### Calculated density, mean nearest-neighbour distance and formation energy for crystals of space group Cm that contain bismuth

The following table contains calculated values: the density, mean nearest-neighbour distance and formation energy of 12 crystals of space group Cm that contain bismuth, obtained with PBE in the unnamed plane-wave code. The mean atomic mass is not a result of the calculations. It follows directly from the chemical formula.

```
crystal        mean atomic mass (u)  density (g/cm³)  mean nearest-neighbour distance (Å)  formation energy (eV/atom)
Al3Ga3Bi2As4                     84              5.3                                 2.53                       -0.23
Al3In3Bi3AsP2                    99              5.5                                 2.55                       -0.11
Al3In3Bi3As2P                   103              5.5                                 2.57                       -0.12
AlGaBi2                         129              6.4                                 2.79                        0.05
BiSb5As6                        106              6.4                                 2.68                        0.04
Ge2Bi2Te5                       133              6.6                                 2.88                       -0.11
Ga3InBi4                        145              6.9                                 2.81                        0.04
MnSnBi2O6                        69              7.4                                 2.07                       -1.28
ZnSnBi2O6                        70              7.7                                 2.04                       -1.28
NiSnBi2O6                        69              8.0                                 2.05                       -1.12
TaNb3Bi2As2                     128             10.5                                 2.69                       -0.14
TaNb2Bi3                        166             11.8                                 2.89                        0.39
```

- As the mean nearest-neighbour distance increases, the mean atomic mass mostly increases too.
- Compare MnSnBi2O6 with ZnSnBi2O6. The mean nearest-neighbour distance is larger for MnSnBi2O6 (2.07 Å, against 2.04 Å), while the mean atomic mass of MnSnBi2O6 is lower (69 u, against 70 u).
- The mean nearest-neighbour distance is largest for TaNb2Bi3, at 2.89 Å, and smallest for ZnSnBi2O6, at 2.04 Å.

The densities given here are expected to be slightly too low, since PBE usually gives volumes slightly larger than measured.